This table covers 14 crystals of space group Imm2. For each, it gives the density of states near the Fermi level and volume per atom. We calculated them with r2SCAN in VASP.

| crystal | DOS within 0.2 eV of the Fermi level (states/eV per atom) | volume per atom (Å³) |
|---|---|---|
| Cu2SiTe3 | 0.1 | 26.03 |
| PtRu3 | 1.0 | 13.98 |
| Hf2Ta2NbC5 | 0.3 | 11.63 |
| HfTiW2Mo2 | 0.5 | 17.55 |
| Ge4Sn2Pb3C | 0.2 | 27.68 |
| TiNb3N2 | 0.7 | 13.34 |
| TaNb3N4 | 0.1 | 10.85 |
| Zr2NbCN2 | 0.3 | 11.91 |
| Ta3WN4 | 0.3 | 10.66 |
| SrCaNb2O6 | 0.3 | 12.75 |
| TiTaVN3 | 0.5 | 9.71 |
| Ti3MoCN | 0.4 | 12.86 |
| TaNbC2 | 0.8 | 11.56 |
| Ta2NbSi2C5 | 0.2 | 10.21 |

Ge4Sn2Pb3C has the largest volume per atom in the table, 27.68 Å³. TiTaVN3 has the smallest, 9.71 Å³. Knowing the density of states near the Fermi level of a crystal here says little about its volume per atom. Crystals that contain tantalum number 6. On average their volume per atom is 10.77 Å³, against 17.01 Å³ for the others.